Band gaps computed for crystals of space group I-4

Using VASP 6.6.1 at the mBJ level, we obtain the band gaps for 10 crystals of space group I-4. The table below summarizes them. We take the crystal structures from relaxations carried out beforehand with PBEsol. The column of mean atomic masses follows from the formulas and owes nothing to the calculations.

| crystal | mean atomic mass (u) | band gap (eV) |
|---|---|---|
| LiZnPTe4 | 87.67 | 0.81 |
| GaCdSbS4 | 61.73 | 1.32 |
| GaInCu2Te4 | 102.75 | 0.98 |
| LiGeBO4 | 22.05 | 7.12 |
| LiZnPSe4 | 59.88 | 2.25 |
| GaPO4 | 27.45 | 7.93 |
| AlAsO4 | 27.65 | 6.96 |
| LiIn2AgS4 | 59.09 | 2.28 |
| CuAuRe2O8 | 63.41 | 0.65 |
| LiZnPS4 | 33.08 | 3.64 |

- A larger band gap tends to go with a lower mean atomic mass in this table.
- Compare GaInCu2Te4 with CuAuRe2O8. The band gap of GaInCu2Te4 is larger (0.98 eV against 0.65 eV), while its mean atomic mass is higher (102.75 u against 63.41 u).
- We see a steady fall in the band gap when a single element moves down its group: LiZnPS4 3.64 eV, LiZnPSe4 2.25 eV, LiZnPTe4 0.81 eV.

Calculations of this kind do not show whether all of these crystals can be made. Some of them exist only on paper.